# Iodine vacancies: maximum shift of a host atom, outward shift of the neighbours and gap between filled and empty levels

We calculated the maximum shift of a host atom, outward shift of the neighbours and gap between filled and empty levels of 11 iodine vacancies with r2SCAN, using VASP, and collect the values below.

| crystal | crystal structure | defect | max. shift of a host atom (Å) | mean outward shift of neighbours (Å) | gap between filled and empty levels (eV) |
|---|---|---|---|---|---|
| CuI | zinc blende | I vacancy, cell of 31 atoms | 2.38 | 2.381 | 0.0 |
| NaAlI4 | Pnma | I vacancy (site 1 of 3), cell of 23 atoms | 0.21 | −0.200 | 1.5 |
| BaI2 | P-62m | I vacancy (11-fold site), cell of 26 atoms | 0.18 | −0.024 | 0.1 |
| BiSI | Pnma | I vacancy, cell of 23 atoms | 0.18 | −0.095 | 0.0 |
| Sr2H3I | P-3m1 | I vacancy, cell of 23 atoms | 0.02 | −0.009 | 0.1 |
| Y3C2I | P-3m1 | I vacancy, cell of 23 atoms | 0.02 | −0.005 | 0.0 |
| Mg2AlIN2 | I-4m2 | I vacancy, cell of 29 atoms | 0.24 | −0.237 | 0.4 |
| BaIF | P4/nmm | I vacancy, cell of 23 atoms | 0.12 | −0.018 | 0.7 |
| Cs2PtI6 | Fm-3m | I vacancy, cell of 35 atoms | 0.20 | 0.084 | 0.4 |
| Cs2SnI6 | Fm-3m | I vacancy, cell of 35 atoms | 0.27 | 0.269 | 0.0 |
| TlPbI3 | Cmcm | I vacancy (site 2 of 2), cell of 29 atoms | 0.36 | −0.112 | 0.5 |

We find no clear link between the maximum shift of a host atom and the gap between filled and empty levels for this set of crystals.